**A table of shortest interatomic distance and width of the top valence band for crystals of two elements**

Below are 12 crystals of two elements with their shortest interatomic distance and width of the top valence band, calculated with PBEsol using the unnamed plane-wave code.

\begin{tabular}{lrrr}
\hline
crystal & structure & shortest distance (Å) & top valence band width (eV) \\
\hline
BAs & P4\_2/mnm & 2.04 & 3.56 \\
AlAs & zinc blende & 2.46 & 2.82 \\
Mg2Si & Fm-3m & 2.74 & 2.71 \\
YN & rock salt & 2.43 & 2.33 \\
GeSe & GeS type & 2.56 & 1.97 \\
CuI & zinc blende & 2.57 & 1.74 \\
Na2S & P-3m1 & 2.69 & 1.61 \\
InP & Pm-3n & 2.56 & 1.35 \\
SnO2 & rutile & 2.07 & 1.24 \\
TiO2 & anatase & 1.93 & 0.84 \\
KI & rock salt & 3.50 & 0.64 \\
SiO2 & P4\_32\_12 & 1.62 & 0.63 \\
\hline
\end{tabular}

Sorting by shortest interatomic distance leaves the width of the top valence band scattered without a visible pattern. The largest width of the top valence band belongs to BAs (3.56 eV), the smallest width of the top valence band to SiO2 (0.63 eV). BAs and SnO2 have nearly the same shortest interatomic distance (2.04 Å and 2.07 Å) but clearly different width of the top valence band (3.56 eV and 1.24 eV). Averaged over the 3 crystals that contain oxygen, the width of the top valence band is 0.90 eV. For the others it is 2.08 eV.